# Mean nearest-neighbour distance, density of states near the Fermi level, basal-plane product of resistivity and mean free path and basal-plane Drude plasma energy in crystals of space group P6_3/mmc

Below are 7 crystals of space group P6_3/mmc. For each, the mean nearest-neighbour distance, density of states near the Fermi level, basal-plane product of resistivity and mean free path and basal-plane Drude plasma energy are given. The values come from PBEsol calculations in the unnamed plane-wave code.

```
crystal  mean nearest-neighbour distance (Å)  DOS within 0.2 eV of the Fermi level (states/eV per atom)  basal-plane product of resistivity and mean free path (×10⁻¹⁶ Ω m²)  basal-plane Drude plasma energy (eV)
Pd                                     2.733                                                       2.16                                                                  4.0                                   6.3
NaCuSi                                 2.565                                                       0.55                                                                  7.0                                   7.7
SrRhAs                                 2.698                                                       0.91                                                                  8.1                                   5.9
SrIrAs                                 2.700                                                       0.78                                                                  8.7                                   5.9
CuAgSi                                 2.543                                                       0.31                                                                 11.4                                   6.2
SrZnSi                                 2.734                                                       0.25                                                                 38.9                                   2.5
SrIn2                                  3.087                                                       0.15                                                                 56.3                                   2.4
```

In most cases a larger mean nearest-neighbour distance goes with a lower basal-plane Drude plasma energy. This is a tendency, not a law. Compare Pd and SrRhAs. The mean nearest-neighbour distance of Pd is larger: 2.733 Å against 2.698 Å. But its basal-plane Drude plasma energy is higher: 6.3 eV against 5.9 eV. The mean nearest-neighbour distance ranges from 2.543 Å for CuAgSi to 3.087 Å for SrIn2. Compare Pd and SrZnSi. Mean nearest-neighbour distance: 2.733 Å and 2.734 Å. Basal-plane Drude plasma energy: 6.3 eV and 2.5 eV. Similar mean nearest-neighbour distance, different basal-plane Drude plasma energy.